Table of density of states near the Fermi level, mean nearest-neighbour distance and work function for films that contain copper

I calculated the density of states near the Fermi level, mean nearest-neighbour distance and work function of 18 films that contain copper with optB88-vdW, using SIESTA, and collected the results in the table below.

| crystal | crystal structure | film | DOS within 0.2 eV of the Fermi level (states/eV per atom) | mean nearest-neighbour distance (Å) | work function (eV) |
|---|---|---|---|---|---|
| TiCoCu(001) | – | 9 Å, Co at the surface | 1.0 | 2.39 | 4.11 |
| NiCu(11-20) | R-3m | 6.2 Å | 1.3 | 2.42 | 4.36 |
| CoNiCu(110) | Imm2 | 10.1 Å | 1.2 | 2.45 | 5.06 |
| Fe2NiCu3(010) | – | 11 Å, Fe at the surface | 0.8 | 2.50 | 4.43 |
| NiCu5(010) | – | 11 Å, Cu at the surface | 0.4 | 2.50 | 4.65 |
| TiCuRu(001) | – | 9 Å, Ru at the surface | 0.8 | 2.51 | 4.29 |
| BaCu2AsP(101) | – | 8 Å, P at the surface | 0.4 | 2.54 | 4.50 |
| ZnCu(110) | CsCl type | 6.2 Å | 0.4 | 2.54 | 4.42 |
| TiCuSi(001) | – | 9 Å, Si at the surface | 0.7 | 2.56 | 3.39 |
| TiCu2(001) | – | 9 Å, Cu at the surface | 0.7 | 2.56 | 4.50 |
| NiCu3Ag2(010) | – | 11 Å, Ag at the surface | 0.4 | 2.57 | 4.39 |
| Cu4SbAs(001) | – | 12 Å, As at the surface | 0.4 | 2.58 | 4.65 |
| BaCu2As2(101) | – | 8 Å, As at the surface | 0.5 | 2.60 | 4.61 |
| Cu4PbSb(001) | – | 12 Å, Pb at the surface | 0.4 | 2.62 | 3.95 |
| Cu4SnSb(001) | – | 12 Å, Sn at the surface | 0.4 | 2.62 | 4.38 |
| Cu2Sb(001) | – | 12 Å, Sb at the surface | 0.4 | 2.62 | 4.65 |
| BaCu2SbAs(101) | – | 8 Å, Sb at the surface | 0.5 | 2.66 | 4.76 |
| BaCu2BiAs(101) | – | 8 Å, Bi at the surface | 0.6 | 2.68 | 4.58 |

Across this table, the mean nearest-neighbour distance shows no clear dependence on the work function. The 4 crystals that contain titanium have a mean work function of 4.07 eV, the others one of 4.53 eV.